Listed below are effective electron mass, band gap and effective hole mass of 15 crystals of space group Amm2. Every value was calculated with PBEsol using VASP 6.6.1. Compared with measurement, band gaps from PBEsol are usually too small.

| crystal | electron mass (mₑ) | band gap (eV) | hole mass (mₑ) |
|---|---|---|---|
| Sc3BiS2O4 | 0.986 | 1.582 | 1.265 |
| NaLi2O3 | 0.804 | 1.934 | 2.551 |
| CaHf2SnO6 | 0.772 | 2.736 | 0.700 |
| VPb2BiO6 | 0.749 | 1.249 | 0.868 |
| ZrSn2Pb3O9 | 0.454 | 2.452 | 0.987 |
| ScTaSn2O6 | 0.364 | 2.208 | 0.546 |
| Sr2ZrGeO6 | 0.350 | 2.330 | 1.441 |
| YSc2In2N5 | 0.281 | 0.481 | 0.327 |
| Ca4SbPO | 0.244 | 0.944 | 0.380 |
| In4SiSnO10 | 0.222 | 1.246 | 2.801 |
| CsPbBr3 | 0.218 | 1.639 | 0.206 |
| In2BrCl | 0.200 | 0.650 | 0.263 |
| Al4SbAs3 | 0.143 | 0.682 | 0.221 |
| Al2GaInSbAs3 | 0.057 | 0.438 | 0.113 |
| Zn3HgTe4 | 0.047 | 0.498 | 0.110 |

In most cases, the effective hole mass is larger where the effective electron mass is larger. Compare CaHf2SnO6 with In4SiSnO10: CaHf2SnO6 has the larger effective electron mass, 0.772 mₑ against 0.222 mₑ, and still its effective hole mass (0.700 mₑ) is smaller than that of In4SiSnO10 (2.801 mₑ). Taking the 9 crystals that contain oxygen as one group, their mean effective hole mass is 1.282 mₑ, against 0.207 mₑ for the rest.